This entry lists 10 boron vacancies together with their defect formation energy, maximum shift of a host atom and outward shift of the neighbours, which I obtained from rev-vdW-DF2 calculations in VASP.

| crystal | crystal structure | defect | defect formation energy (eV) | max. shift of a host atom (Å) | mean outward shift of neighbours (Å) |
|---|---|---|---|---|---|
| GaBS2 | P-6m2 | B vacancy, cell of 31 atoms | 2.588 | 0.47 | 0.5 |
| BSbN2 | P-3m1 | B vacancy, cell of 31 atoms | 5.494 | 0.39 | 0.3 |
| AlB3N4 | Pm | B vacancy (site 3 of 3), cell of 31 atoms | 7.855 | 0.54 | 0.2 |
| AlBN2 | Cm | B vacancy, cell of 31 atoms | 7.804 | 0.34 | 0.2 |
| AlB2N3 | Cm | B vacancy, cell of 35 atoms | 8.520 | 0.43 | 0.2 |
| BPS4 | I222 | B vacancy, +2.4% biaxial strain in the (001) plane, cell of 35 atoms | 3.703 | 0.23 | 0.2 |
| GaBSbN | R3m | B vacancy, cell of 27 atoms | −0.340 | 0.19 | 0.1 |
| BN | P-6m2 | B vacancy (site 1 of 2), cell of 35 atoms | 9.970 | 0.11 | 0.1 |
| NbBSe | R-3m | B vacancy, cell of 23 atoms | 2.389 | 0.07 | 0.0 |
| BP | P-6m2 | B vacancy (site 2 of 2), cell of 35 atoms | 3.828 | 0.09 | −0.1 |

In this set the maximum shift of a host atom is smallest for the B vacancy in NbBSe (0.07 Å) and largest for the B vacancy in AlB3N4 (0.54 Å). As a rule, a larger outward shift of the neighbours goes with a larger maximum shift of a host atom in this table.

Compare the B vacancy in BSbN2 with the B vacancy in AlB3N4: the first has the larger outward shift of the neighbours (0.3 Å against 0.2 Å) and still the smaller maximum shift of a host atom (0.39 Å against 0.54 Å). I get a mean maximum shift of a host atom of 0.44 Å for the 3 crystals that contain aluminium and 0.22 Å for the remaining ones. For the defect energies I assume neutral defects and atoms exchanged with the pure elements.